Table of density, shear modulus and longitudinal speed of sound: crystals of four elements

Here you will find 8 crystals of four elements together with their density, shear modulus and longitudinal speed of sound. Every value comes from a PBEsol calculation run in the unnamed plane-wave code.

```
crystal     structure  density (g/cm³)  shear modulus (GPa)  longitudinal speed of sound (km/s)
Mg2ZnCd2S5       Imm2             3.66                 19.9                               4.939
ZnCuAgPt         Pmm2            12.66                 37.3                               4.093
CdSnAsP            Cc             5.29                 26.5                               4.226
MgCu2SiSe4      I-42m             4.77                 24.2                               4.586
Tl2CuAgTe4        I-4             7.00                 14.2                               2.977
MgZn5Te3S3       P31m             4.77                 23.1                               4.254
Ga4SbAs2P       P-42m             5.16                 40.6                               4.837
Mg2Zn3CdO6       P31m             5.05                 37.3                               5.929
```

The longitudinal speed of sound mostly runs against the density: when the density is higher, the longitudinal speed of sound is usually lower. One exception is Ga4SbAs2P. Its density is higher than that of MgZn5Te3S3 (5.16 g/cm³ against 4.77 g/cm³), yet its longitudinal speed of sound is higher (4.837 km/s against 4.254 km/s).